Distance to the site's neighbours, density of states near the Fermi level and change in volume per atom of point defects in crystals that contain titanium

Below are the distance to the site's neighbours, density of states near the Fermi level and change in volume per atom of 11 point defects in crystals that contain titanium. Each value was computed with r2SCAN in VASP 6.6.1.

```
crystal     crystal structure                      defect  mean distance to neighbours (Å)  DOS within 0.4 eV of the Fermi level (states/eV per atom)  change in volume (%)
TiO                     Pm-3m   N-doped, cell of 24 atoms                           1.9878                                                      0.651                   0.3
TiRuMo2N2                Imm2                       25% W                           2.1130                                                      0.498                   0.1
Ti2CN                    R-3m                     6.25% W                           2.1496                                                      0.318                   0.3
ZrTiN                  Pmn2_1   O-doped, cell of 24 atoms                           2.1980                                                      0.485                  −0.2
Hf3TiAl2C2               P3m1  Zr-doped, cell of 32 atoms                           2.2768                                                      0.308                   1.3
LiTi2O4                spinel                    12.5% Cl                           2.4209                                                      0.481                   7.3
Ti2Pt2SiGe             Pmn2_1  Ga-doped, cell of 24 atoms                           2.6323                                                      0.474                   0.7
TiVSi2                   Pmmm                     12.5% W                           2.7341                                                      0.616                   0.8
Ti2AlN               P6_3/mmc  Zn-doped, cell of 32 atoms                           2.9007                                                      0.433                   0.0
Ti3In                P6_3/mmc  Sn-doped, cell of 24 atoms                           2.9375                                                      1.059                  −0.2
Ti3Au                   Pm-3n                    8.33% Hf                           2.9958                                                      0.988                   1.8
```

Sorted by change in volume per atom, the crystals show no systematic order in density of states near the Fermi level.